# Density of states near the Fermi level and work function of films with (100) faces

The table below lists the density of states near the Fermi level and work function of 10 films with (100) faces, all calculated with PBE in Quantum ESPRESSO.

```
crystal          crystal structure                     film  DOS within 0.2 eV of the Fermi level (states/eV per atom)  work function (eV)
PdSe2(100)                    Pbca                    9.5 Å                                                        0.4               4.868
Ni2Rh3(100)                   C2/m                   11.3 Å                                                        1.9               4.809
MoSiGe(100)                   I4mm                    6.6 Å                                                        0.8               4.635
CoNiSi2(100)                Pmn2_1                    7.9 Å                                                        0.5               4.619
TaNb2Mo2(100)                    –  13 Å, Ta at the surface                                                        0.9               3.803
MgZr2TiBi2(100)               Immm                    6.3 Å                                                        1.0               3.759
BaAl2In2(100)                    –   9 Å, In at the surface                                                        0.4               3.730
TiW(100)                    P2_1/m                    5.5 Å                                                        1.4               3.511
HfTiN(100)                  Pmn2_1                    4.7 Å                                                        1.0               3.478
BaSi(100)                     Cmcm                   10.1 Å                                                        0.7               2.760
```

No clear connection between the density of states near the Fermi level and the work function was found in this set.